Calculated basal-plane phonon-limited resistivities at 300 K of crystals of space group P4/mmm

Calculations with PBEsol in the unnamed code give the basal-plane phonon-limited resistivities at 300 K of the 11 crystals of space group P4/mmm listed in the table below. The mean atomic mass in the table is not a result of the calculations. It follows directly from the formula.

| crystal | basal-plane phonon-limited resistivity at 300 K (μΩ cm) | mean atomic mass (u) |
|---|---|---|
| TaNb3 | 18 | 114.9 |
| WMo2 | 6 | 125.2 |
| Al2Mo | 19 | 50.0 |
| ZnNi | 5 | 62.0 |
| TiTaRu2 | 38 | 107.7 |
| NbAl5Rh4 | 11 | 63.9 |
| Zr3HfC4 | 17 | 62.5 |
| Zr3TiN4 | 23 | 47.2 |
| NbWGe4 | 15 | 94.5 |
| Ti3Zn2W | 28 | 76.4 |
| AlRu2Si | 6 | 64.3 |

The highest basal-plane phonon-limited resistivity at 300 K in the table belongs to TiTaRu2 (38 μΩ cm), the lowest to ZnNi (5 μΩ cm). For the crystals at hand, the mean atomic mass does not follow the basal-plane phonon-limited resistivity at 300 K in any recognisable way. Taking the 3 crystals that contain titanium on their own, we find a mean basal-plane phonon-limited resistivity at 300 K of 30 μΩ cm. For the remaining crystals the mean is 12 μΩ cm.